Calculated gap between filled and empty levels and maximum atomic spin moment for point defects in crystals that contain oxygen

Listed below are the gap between filled and empty levels and maximum atomic spin moment of 8 point defects in crystals that contain oxygen. The values were calculated with the unnamed plane-wave code at the PBEsol0 level. All calculations were carried out on structures previously relaxed with PBEsol.

| crystal | crystal structure | defect | gap between filled and empty levels (eV) | max. spin moment of an atom (μB) |
|---|---|---|---|---|
| NaLiNb2O6 | R3 | F-doped, cell of 40 atoms | 1.5 | 0.20 |
| Al2GaInO6 | Cm | Hg-doped, cell of 40 atoms | 1.6 | 0.35 |
| Zr2HfGeO8 | Pm | Sc-doped, cell of 24 atoms | 1.3 | 0.53 |
| ScGa2InO6 | R3 | Sc vacancy, cell of 39 atoms | 1.4 | 0.63 |
| La2O3 | C2/m | 16.7% Ba, −4.5% biaxial strain in the (11-20) plane | 2.5 | 0.65 |
| NiSb2O4 | P4_2/mbc | O vacancy (next to 2 Ni and 1 Sb), cell of 27 atoms | 1.6 | 1.70 |
| ScFeO3 | R32 | O vacancy (next to 2 Fe), cell of 39 atoms | 2.4 | 3.94 |
| Mg3MnO4 | C2/m | O vacancy (next to 5 Mg and 1 Mn), cell of 31 atoms | 3.2 | 4.20 |

The largest gap between filled and empty levels is found for the O vacancy in Mg3MnO4 (3.2 eV), the smallest for Sc-doped Zr2HfGeO8 (1.3 eV). In most cases, the gap between filled and empty levels is larger where the maximum atomic spin moment is larger. This tendency is not followed by Sc-doped Zr2HfGeO8 and F-doped NaLiNb2O6. Although the maximum atomic spin moment of Sc-doped Zr2HfGeO8 is larger (0.53 μB against 0.20 μB), its gap between filled and empty levels of 1.3 eV is smaller than the 1.5 eV of F-doped NaLiNb2O6. A further exception was found for the Sc vacancy in ScGa2InO6 and Hg-doped Al2GaInO6. The larger maximum atomic spin moment was obtained for the Sc vacancy in ScGa2InO6 (0.63 μB against 0.35 μB), yet its gap between filled and empty levels (1.4 eV) is smaller than that of Hg-doped Al2GaInO6 (1.6 eV).